## Calculated density and volume per atom for crystals of space group Pm-3m

For 9 crystals of space group Pm-3m, the density and volume per atom given below were calculated with PBE using VASP 6.6.1. The mean atomic mass needs no calculation beyond the formula itself.

```
crystal,density (g/cm³),volume per atom (Å³),mean atomic mass (u)
Cs3Li4Cd,2.3,47.84,67
RbMg3Zn,2.5,30.04,45
LiSc4,2.2,28.69,37
In3Mo3Te,7.7,23.49,109
Co3SbN,4.8,21.70,63
Ta3BeAl,9.5,20.28,116
BePd3B,8.2,13.71,68
Os3ReC,19.3,13.21,154
Ta3SiO4,11.4,11.53,79
```

Comparing any two crystals, the one with the higher density usually has the smaller volume per atom. The tendency does not hold for Cs3Li4Cd and LiSc4. Although Cs3Li4Cd has the higher density, 2.3 g/cm³ compared with 2.2 g/cm³, its volume per atom of 47.84 Å³ is larger than the 28.69 Å³ of LiSc4.

Density is the ratio of mean atomic mass to volume per atom. For Cs3Li4Cd the volume per atom is larger than for LiSc4, but the mass is larger by more: 67 u against 37 u. Hence Cs3Li4Cd is the denser crystal. Among these crystals, Ta3SiO4 has the smallest volume per atom, 11.53 Å³, while that of Cs3Li4Cd is largest, 47.84 Å³.

With PBE, calculated volumes are usually slightly too large, and the densities correspondingly slightly too low.